Computed values for crystals that contain tungsten: Fermi velocity and density of states near the Fermi level

For 16 crystals that contain tungsten, we collect here the Fermi velocity and density of states near the Fermi level as calculated with LDA using Elk. The structures used here come from a prior relaxation with PBE.

```json
[
  {"crystal": "TiW (Cmmm)", "mean Fermi velocity (×10⁵ m/s)": 4.0, "DOS within 0.2 eV of the Fermi level (states/eV per atom)": 1.421},
  {"crystal": "CuW (CsCl type)", "mean Fermi velocity (×10⁵ m/s)": 3.9, "DOS within 0.2 eV of the Fermi level (states/eV per atom)": 1.138},
  {"crystal": "RuW (P4/mmm)", "mean Fermi velocity (×10⁵ m/s)": 5.9, "DOS within 0.2 eV of the Fermi level (states/eV per atom)": 1.005},
  {"crystal": "WAs (wurtzite)", "mean Fermi velocity (×10⁵ m/s)": 3.5, "DOS within 0.2 eV of the Fermi level (states/eV per atom)": 0.965},
  {"crystal": "WMo (R-3m)", "mean Fermi velocity (×10⁵ m/s)": 6.6, "DOS within 0.2 eV of the Fermi level (states/eV per atom)": 0.816},
  {"crystal": "ZrW2Mo (P2/m)", "mean Fermi velocity (×10⁵ m/s)": 5.0, "DOS within 0.2 eV of the Fermi level (states/eV per atom)": 0.771},
  {"crystal": "WAs2 (I4/mmm)", "mean Fermi velocity (×10⁵ m/s)": 4.9, "DOS within 0.2 eV of the Fermi level (states/eV per atom)": 0.753},
  {"crystal": "TaW (Cmmm)", "mean Fermi velocity (×10⁵ m/s)": 6.5, "DOS within 0.2 eV of the Fermi level (states/eV per atom)": 0.735},
  {"crystal": "WN (wurtzite)", "mean Fermi velocity (×10⁵ m/s)": 3.9, "DOS within 0.2 eV of the Fermi level (states/eV per atom)": 0.693},
  {"crystal": "WP (wurtzite)", "mean Fermi velocity (×10⁵ m/s)": 4.5, "DOS within 0.2 eV of the Fermi level (states/eV per atom)": 0.648},
  {"crystal": "NbW (Cmmm)", "mean Fermi velocity (×10⁵ m/s)": 7.4, "DOS within 0.2 eV of the Fermi level (states/eV per atom)": 0.640},
  {"crystal": "WMo (Imma)", "mean Fermi velocity (×10⁵ m/s)": 7.3, "DOS within 0.2 eV of the Fermi level (states/eV per atom)": 0.546},
  {"crystal": "IrW (P4/mmm)", "mean Fermi velocity (×10⁵ m/s)": 7.7, "DOS within 0.2 eV of the Fermi level (states/eV per atom)": 0.451},
  {"crystal": "NbW2Mo (Imm2)", "mean Fermi velocity (×10⁵ m/s)": 7.5, "DOS within 0.2 eV of the Fermi level (states/eV per atom)": 0.433},
  {"crystal": "WMoSiN (Pmm2)", "mean Fermi velocity (×10⁵ m/s)": 3.7, "DOS within 0.2 eV of the Fermi level (states/eV per atom)": 0.425},
  {"crystal": "WC (wurtzite)", "mean Fermi velocity (×10⁵ m/s)": 3.4, "DOS within 0.2 eV of the Fermi level (states/eV per atom)": 0.254}
]
```

The density of states near the Fermi level does not follow the Fermi velocity in any clear way across this set. For the series WN 0.693 states/eV per atom, WP 0.648 states/eV per atom, WAs 0.965 states/eV per atom, where only one element changes down a group, the density of states near the Fermi level does not move consistently in either direction.